Calculations with LDA in Quantum ESPRESSO 7.5 give the work function and density of states near the Fermi level for the 11 single layers in the table below. The atomic positions and cell shapes come from an earlier relaxation with PBEsol.

```
crystal    work function (eV)  DOS within 0.2 eV of the Fermi level (states/eV per atom)
ZrPbPBr                 4.463                                                      0.399
ReMoSe4                 4.548                                                      0.423
ReMoSe2S2               4.574                                                      0.474
ReMoTe4                 4.620                                                      0.373
TiMoTe4                 5.009                                                      0.644
NbWTe4                  5.172                                                      0.673
Nb2Te3Se                5.298                                                      0.916
HfVS4                   5.938                                                      0.572
NbSeS                   6.023                                                      0.900
VMoS4                   6.180                                                      0.534
CoO2                    7.962                                                      0.796
```

If we compare two crystals, the one with the larger work function will in most cases also have the higher density of states near the Fermi level. VMoS4 and NbWTe4 go against this. Although VMoS4 has the larger work function of the two (6.180 eV and 5.172 eV), its density of states near the Fermi level of 0.534 states/eV per atom is lower than the 0.673 states/eV per atom of NbWTe4.